All 8 crystals that contain nitrogen in the table were run with SevenNet-l3i5 in SevenNet 0.13.0, and the columns give Young's modulus, elastic constant C11 and transverse speed of sound.

```
crystal,Young's modulus (GPa),C11 (GPa),transverse speed of sound (km/s)
Hf3C2N (I4/mmm),388.4,457.19,3.5
Zr2HfCN2 (I4/mmm),349.5,446.15,3.9
Hf3CrMo2N6 (P3m1),270.4,336.22,3.1
Zr2HfCrN4 (R3m),197.7,326.90,2.9
ZrHfCrN3 (P3m1),164.9,272.13,2.6
Hf2SN2 (P6_3/mmc),166.7,266.91,2.5
TiAl3N4 (P-43m),185.3,209.97,4.6
Y6Al2N (Fm-3m),52.9,94.72,2.0
```

Of all entries, TiAl3N4 shows the highest transverse speed of sound, 4.6 km/s, and Y6Al2N the lowest, 2.0 km/s. In general, a higher transverse speed of sound comes with a higher Young's modulus in this table. Compare TiAl3N4 with Hf3C2N: TiAl3N4 has the higher transverse speed of sound, 4.6 km/s against 3.5 km/s, while its Young's modulus of 185.3 GPa is lower than the 388.4 GPa of Hf3C2N.